Films with (001) faces: calculated density of states near the Fermi level and work function

Using PBE calculations run in CP2K, the density of states near the Fermi level and work function were determined for 12 films with (001) faces. The results are shown below. Before these calculations, the structures were relaxed with a different method, PBEsol.

| crystal | crystal structure | film | DOS within 0.2 eV of the Fermi level (states/eV per atom) | work function (eV) |
|---|---|---|---|---|
| Co2Rh(001) | Immm | 3.8 Å | 1.77 | 3.9 |
| Ta6Mo(001) | C2/m | 14.5 Å | 1.06 | 3.8 |
| TiAlCo(001) | – | 8 Å, Ti at the surface | 0.93 | 3.6 |
| ReSi(001) | P2_13 | 4.8 Å | 0.67 | 5.0 |
| W2C(001) | Pbcn | 10.4 Å | 0.62 | 3.9 |
| ZrHfSi2(001) | – | 12 Å, Zr at the surface | 0.58 | 3.3 |
| MgAl2Cu(001) | Cmcm | 7.1 Å | 0.50 | 4.1 |
| In3Ag2(001) | – | 11 Å, Ag at the surface | 0.46 | 4.1 |
| PdSi(001) | Pnma | 9.1 Å | 0.44 | 4.6 |
| MoP4(001) | C2/c | 5.4 Å | 0.35 | 5.0 |
| TiSi2(001) | Cmcm | 10.7 Å | 0.31 | 4.6 |
| HfN(001) | rock salt | 13.5 Å | 0.27 | 2.1 |

Here the work function varies without any evident dependence on the density of states near the Fermi level.